Crystals that contain platinum: elastic constant C12 and density

The table lists the elastic constant C12 and density of 10 crystals that contain platinum, calculated with rev-vdW-DF2 in CP2K.

\begin{tabular}{lrrr}
\hline
crystal & structure & C12 (GPa) & density (g/cm³) \\
\hline
TaPt2 & I4/mmm & 283 & 19.487 \\
PtPb & NiAs type & 75 & 14.184 \\
Ag3Pt & Cu3Au type & 117 & 12.691 \\
Cu3Pt & Cu3Au type & 152 & 12.373 \\
PtAs2 & Pa-3 & 59 & 10.252 \\
ScPtSb & half-Heusler & 85 & 9.211 \\
TaPtSnS6 & P3m1 & 45 & 6.220 \\
Pt2SnS6 & P-31m & 43 & 6.186 \\
PtSnS4 & P-3m1 & 45 & 5.866 \\
PtSnS4 & P3m1 & 44 & 5.738 \\
\hline
\end{tabular}

As a rule, a higher elastic constant C12 goes with a higher density, though not in every case. An exception: Cu3Pt, with elastic constant C12 152 GPa, has a density of 12.373 g/cm³, while PtPb, with elastic constant C12 75 GPa, has 14.184 g/cm³. So Cu3Pt has the higher elastic constant C12, but its density is lower. Elastic constant C12 ranges from 43 GPa for Pt2SnS6 to 283 GPa for TaPt2. The 4 crystals that contain sulfur have a mean elastic constant C12 of 44 GPa, the others one of 128 GPa.